This brief records the lattice parameter c, band gap and formation energy calculated for 8 crystals of space group C2/m that contain tellurium. All values came from AM05 calculations run in SIESTA 5.4.2.

```
crystal    c (Å)  band gap (eV)  formation energy (eV/atom)
Ge4Te2SeS  7.021            0.2                       -0.18
Ti5Te8     9.142            0.0                       -0.75
Pb4Te2SeS  7.669            0.6                       -0.50
TlBiTeSe   7.576            0.3                       -0.38
Mg4Te2SeS  6.939            0.5                       -1.06
W5Te8      8.849            0.0                        0.18
Zn4Te2SeS  6.545            0.0                       -0.28
Sn4Te2SeS  7.496            0.0                       -0.39
```

Ti5Te8 had the largest lattice parameter c, at 9.142 Å, and Zn4Te2SeS the smallest, at 6.545 Å. In this set, the lattice parameter c did not follow the band gap in any clear way. For the 5 entries that contain sulfur, the mean lattice parameter c came to 7.134 Å. For the others it came to 8.522 Å.